### Effective hole mass, band gap, energy above the bulk and layer spacing of sheets that contain tin

Below are 18 sheets that contain tin with their effective hole mass, band gap, energy above the bulk and layer spacing. I computed every value in VASP at the PBE+D3(BJ) level.

| crystal | form | hole mass (mₑ) | band gap (eV) | energy above the bulk (J/m²) | layer spacing (Å) |
|---|---|---|---|---|---|
| Sn4Se5S3 | 2 layers | 0.3 | 0.739 | 0.37 | 5.97 |
| Hf2Sn2Se5S3 | 2 layers | 0.3 | 0.721 | 0.40 | 6.04 |
| SnSe2 | 4 layers | 1.1 | 0.558 | 0.37 | 6.02 |
| CdSnS2 | 2 layers | 0.3 | 0.408 | 0.39 | 7.60 |
| Hf2SnS6 | 2 layers | 0.4 | 1.026 | 0.37 | 5.85 |
| PtSnSe2S2 | 3 layers | 0.5 | 0.567 | 0.49 | 5.40 |
| Pt2Sn2SeS7 | 2 layers | 1.0 | 1.130 | 0.38 | 5.53 |
| HgSnSe2 | 4 layers | 0.7 | 0.519 | 0.51 | 4.56 |
| PtSn2Se5S | 2 layers | 1.2 | 1.148 | 0.38 | 5.83 |
| PtSnSeS3 | 2 layers | 0.8 | 0.988 | 0.45 | 5.41 |
| ZnSn7O8 | 2 layers | 1.9 | 1.272 | 0.52 | 4.77 |
| Pt3SnS8 | 2 layers | 0.8 | 0.933 | 0.51 | 5.07 |
| Sn5SeS9 | 2 layers | 0.5 | 1.108 | 0.35 | 5.86 |
| Sn5Se7S3 | 2 layers | 0.3 | 0.738 | 0.37 | 5.99 |
| PtSnSe3S | 2 layers | 0.4 | 0.713 | 0.51 | 5.43 |
| BaSnF4 | 2 layers | 1.8 | 3.434 | 0.28 | 10.86 |
| Hf2SnSe3S3 | 2 layers | 0.2 | 0.344 | 0.39 | 6.01 |
| GeSn3Se7S | 2 layers | 0.3 | 0.346 | 0.37 | 5.98 |

The effective hole mass is largest for ZnSn7O8, at 1.9 mₑ, and smallest for Hf2SnSe3S3, at 0.2 mₑ. On the whole, a larger band gap goes with a larger effective hole mass in this table. This does not hold for Hf2SnS6 and SnSe2: Hf2SnS6 has the larger band gap of the two, 1.026 eV against 0.558 eV, and still the smaller effective hole mass, 0.4 mₑ against 1.1 mₑ. The tendency likewise fails for Sn4Se5S3 against HgSnSe2. The band gap is larger for Sn4Se5S3 (0.739 eV) than for HgSnSe2 (0.519 eV), while the effective hole mass is smaller for Sn4Se5S3 (0.3 mₑ) than for HgSnSe2 (0.7 mₑ). The mean effective hole mass comes to 0.5 mₑ over the 14 crystals that contain sulfur, and to 1.4 mₑ over all others.